Calculated values of density of states near the Fermi level, distance to the site's neighbours and change in volume per atom for point defects in crystals that contain silicon

Calculations with PBEsol in GPAW supply the density of states near the Fermi level, distance to the site's neighbours and change in volume per atom of 13 point defects in crystals that contain silicon, and the table collects the results.

```
crystal     crystal structure                                             defect  DOS within 0.4 eV of the Fermi level (states/eV per atom)  mean distance to neighbours (Å)  change in volume (%)
ZrSi                     Pnma                                              25% W                                                        0.5                           2.6606                  -5.6
ZrSi2                    Cmcm                         Nb-doped, cell of 30 atoms                                                        0.3                           2.7488                  -1.1
Si4GeC3                 P-43m                                            12.5% P                                                        0.1                           1.9883                  -1.0
Si2GeC                   Pmm2                                            12.5% P                                                        0.2                           2.3154                  -0.8
Hf3Si2                 P4/mbm                         Zr-doped, cell of 30 atoms                                                        0.7                           2.7586                   0.2
Ti3MoSi3Ge               Pmm2  8.33% Ga, −2.4% biaxial strain in the (001) plane                                                        0.6                           2.7552                   0.5
Ti4Si3Ge                 Pmmm                                           6.25% Nb                                                        0.6                           2.7774                   0.5
SiGe2Pb                  Pmm2                                              25% P                                                        0.2                           2.5884                   0.6
Ti3NbSi4                 Pmmm    8.33% Hf, +1% biaxial strain in the (001) plane                                                        0.6                           2.8209                   0.7
SiGe2Sn                  P3m1                                           12.5% Bi                                                        0.2                           2.7183                   0.9
NbSi2C3                  P3m1                                            11.1% Y                                                        0.3                           2.2663                   1.2
WSiC2                    P3m1                                           12.5% In                                                        0.4                           2.1659                   1.7
Si3Ge2SnC2                 Pm                                              25% P                                                        0.1                           2.3807                   7.0
```

Ti3NbSi4 with 8.33% Hf stands out with a distance to the site's neighbours of 2.8209 Å, the largest in the table, while the distance to the site's neighbours of Si4GeC3 with 12.5% P, at 1.9883 Å, is the smallest. Crystals with a higher density of states near the Fermi level tend to have a larger distance to the site's neighbours as well, although this is a tendency rather than a strict rule.

A counterexample is provided by WSiC2 with 12.5% In, whose density of states near the Fermi level of 0.4 states/eV per atom is higher than the 0.2 states/eV per atom of SiGe2Pb with 25% P, while its distance to the site's neighbours (2.1659 Å) is nevertheless smaller than the 2.5884 Å of SiGe2Pb with 25% P. Another case runs against the tendency too. The density of states near the Fermi level of NbSi2C3 with 11.1% Y is higher than that of SiGe2Sn with 12.5% Bi, 0.3 states/eV per atom as against 0.2 states/eV per atom, but NbSi2C3 with 11.1% Y shows a smaller distance to the site's neighbours, 2.2663 Å as opposed to 2.7183 Å. Averaged over the 5 crystals that contain carbon, the distance to the site's neighbours comes to 2.2233 Å. The remaining crystals give a mean of 2.7285 Å.